Values of Young's modulus, longitudinal speed of sound and density for crystals that contain selenium

Calculated Young's modulus, longitudinal speed of sound and density are given here for 16 crystals that contain selenium. The method is MACE-MPA-0+D3(BJ), and the program is MACE 0.3.16.

```
crystal,structure,Young's modulus (GPa),longitudinal speed of sound (km/s),density (g/cm³)
Bi4Se3SCl4,Pm,27.57,2.532,6.274
Hg8Te6SeS,Pmm2,32.03,2.629,7.719
CdHgTeSe,P3m1,32.25,2.906,6.671
Sb4Te4SeS,P2/m,44.83,2.975,6.242
Cd8Te6SeS,Pmm2,32.35,3.204,5.617
ZnHgSe2,P6_3mc,41.14,3.287,6.777
Cd4TeSe2S,Cm,33.13,3.334,5.407
GaInCdSe4,I-4,47.03,3.387,5.376
Cd4Hg2SeS5,P3m1,33.45,3.474,5.766
Y4As2Se3,P-6m2,40.73,3.743,5.066
Rb2CdSeSO6,R-3m,52.01,4.053,4.350
ZnSe,zinc blende,70.26,4.379,5.250
Sc2Se3,C2/m,73.06,4.447,4.647
Y2Cu2SeSO2,Imma,88.71,4.533,6.021
MgSe,wurtzite,44.25,4.694,3.286
Mg3Zn2Se5,I4/mmm,112.18,5.104,5.138
```

Where the longitudinal speed of sound is higher, the Young's modulus is usually higher too. Compare Cd4Hg2SeS5 with Sb4Te4SeS. The longitudinal speed of sound of Cd4Hg2SeS5 is higher: 3.474 km/s against 2.975 km/s. The Young's modulus of Cd4Hg2SeS5 is lower: 33.45 GPa against 44.83 GPa. The comparison of MgSe with Rb2CdSeSO6 gives one more exception. The longitudinal speed of sound is 4.694 km/s for MgSe and 4.053 km/s for Rb2CdSeSO6, so MgSe has the higher value. The Young's modulus is 44.25 GPa for MgSe and 52.01 GPa for Rb2CdSeSO6, which makes it lower for MgSe. The Young's modulus is highest for Mg3Zn2Se5 (112.18 GPa). It is lowest for Bi4Se3SCl4 (27.57 GPa).